The table below lists transverse speed of sound and elastic constant C11 for 8 crystals that contain iridium. All values were calculated with LDA in Quantum ESPRESSO 7.5.

| crystal | structure | transverse speed of sound (km/s) | C11 (GPa) |
|---|---|---|---|
| LiIn2Ir | Heusler | 2.023 | 156.10 |
| HfMnIrGe | F-43m | 2.329 | 374.34 |
| PtIrSi | half-Heusler | 2.536 | 508.71 |
| ZrMnIrGe | F-43m | 2.553 | 357.31 |
| AlIr | CsCl type | 2.702 | 343.50 |
| TiMnIrGe | F-43m | 3.022 | 414.78 |
| TiIr3 | Cu3Au type | 3.223 | 510.83 |
| NbIr3 | Cu3Au type | 3.450 | 595.76 |

The elastic constant C11 of NbIr3 is the highest in the set (595.76 GPa). The elastic constant C11 of LiIn2Ir is the lowest (156.10 GPa). Sorting by transverse speed of sound roughly sorts by elastic constant C11 too. A higher transverse speed of sound mostly means a higher elastic constant C11. An exception: AlIr has a higher transverse speed of sound than HfMnIrGe (2.702 km/s, 2.329 km/s), but a lower elastic constant C11 (343.50 GPa, 374.34 GPa). The elastic constant C11 neither rises nor falls all the way down the group: TiMnIrGe 414.78 GPa, ZrMnIrGe 357.31 GPa, HfMnIrGe 374.34 GPa.